**Calculated formation energy, mean nearest-neighbour distance, density and density of states near the Fermi level across crystals of space group Cmmm**

This table gathers 9 crystals of space group Cmmm and gives the formation energy, mean nearest-neighbour distance, density and density of states near the Fermi level of each, as PBE predicts them in VASP.

```
crystal,formation energy (eV/atom),mean nearest-neighbour distance (Å),density (g/cm³),DOS within 0.2 eV of the Fermi level (states/eV per atom)
VCoO4,-1.706,1.885,5.16,0.52
TiWN,-0.712,2.028,10.99,0.64
SiGeS2O2,-0.773,2.057,4.03,0.10
TaMo3C4,-0.076,2.196,10.09,0.55
AlCoCu2,-0.057,2.533,7.20,0.62
AlCu,-0.046,2.535,5.40,0.27
VWSi4,-0.388,2.585,7.22,0.33
CaYAl8,-0.208,2.719,2.79,0.54
HfMo,0.082,2.790,12.41,1.07
```

Where the density of states near the Fermi level is higher, the density tends to be higher too. With a density of states near the Fermi level of 0.54 states/eV per atom, CaYAl8 outranks AlCu at 0.27 states/eV per atom. Its density, however, comes out lower: 2.79 g/cm³ for CaYAl8 against 5.40 g/cm³ for AlCu. HfMo has the highest density of states near the Fermi level in the table, 1.07 states/eV per atom, while SiGeS2O2 has the lowest, 0.10 states/eV per atom.